Calculated distance to the site's neighbours and change in volume per atom of point defects in crystals that contain silicon

Below are distance to the site's neighbours and change in volume per atom of 11 point defects in crystals that contain silicon, all computed with r2SCAN using VASP 6.6.1.

```
crystal    crystal structure                      defect  mean distance to neighbours (Å)  change in volume (%)
SrSi2                 P4_332  Al-doped, cell of 24 atoms                           2.4571                   0.9
Si7Ge                     Pm                     14.3% P                           2.3386                  −2.0
NbSi6C7                  R3m                     16.7% P                           1.8503                  −1.4
Si5Ge7                    Cm  In-doped, cell of 36 atoms                           2.5362                   1.4
Si5Ge6Sn                P3m1  As-doped, cell of 48 atoms                           2.4585                   0.0
Si4Ge5Sn3               P3m1                    11.1% Al                           2.4497                  −1.5
Si3Ge8Sn5                 Pm                     12.5% P                           2.5213                  −0.6
Cr3Si                  Pm-3n                    12.5% Zn                           2.5242                   0.4
SiGe                   P-3m1  Sb-doped, cell of 32 atoms                           2.5917                   2.0
CoSi                   P2_13                    12.5% Al                           2.5572                   4.4
Si5GeSn4                  Cm                      25% Sb                           2.6597                   0.6
```

- Crystals whose change in volume per atom is larger tend to have a larger distance to the site's neighbours as well.
- Compared with Si3Ge8Sn5 with 12.5% P, Al-doped SrSi2 has a larger change in volume per atom (0.9 %, −0.6 %) and still a smaller distance to the site's neighbours (2.4571 Å, 2.5213 Å).
- Compared with Si5GeSn4 with 25% Sb, In-doped Si5Ge7 too has a larger change in volume per atom (1.4 % to 0.6 %) and yet a smaller distance to the site's neighbours (2.5362 Å to 2.6597 Å).
- The largest distance to the site's neighbours belongs to Si5GeSn4 with 25% Sb (2.6597 Å), the smallest to NbSi6C7 with 16.7% P (1.8503 Å).